### Band gaps of crystals that contain gallium

The table gives calculated values of the band gaps for 10 crystals that contain gallium. The calculations were done in VASP with SCAN. Before these calculations, the crystal structures were relaxed with r2SCAN, which is another method. The column with the mean atomic mass follows from the formula alone and is not a calculated result.

```
crystal       structure  mean atomic mass (u)  band gap (eV)
AlGaIn2N4           R3m                 47.80          0.805
Y3GaN4             R-3m                 49.06          1.097
AlGaIn2P4           R3m                 56.28          1.243
Al5Ga3Sb4As4         Pm                 70.68          0.199
AlGaIn2As4          R3m                 78.25          0.233
Ga2SbAs            P3m1                 84.03          0.000
Ga3AuAs2Se2       P-4m2                 89.24          0.000
ScZr5GaTe2         Amm2                 91.78          0.000
AlGaIn2Sb4          R3m                101.67          0.000
Ga2In3Sb5            C2                109.27          0.000
```

Crystals with a larger band gap mostly have a lower mean atomic mass, although this is a tendency and not a strict rule. An exception is AlGaIn2P4: its band gap is larger than that of AlGaIn2N4 (1.243 eV against 0.805 eV), yet its mean atomic mass is higher (56.28 u against 47.80 u).

It should be kept in mind that these calculations cannot tell whether every one of these crystals can be made. Some of them exist only on paper.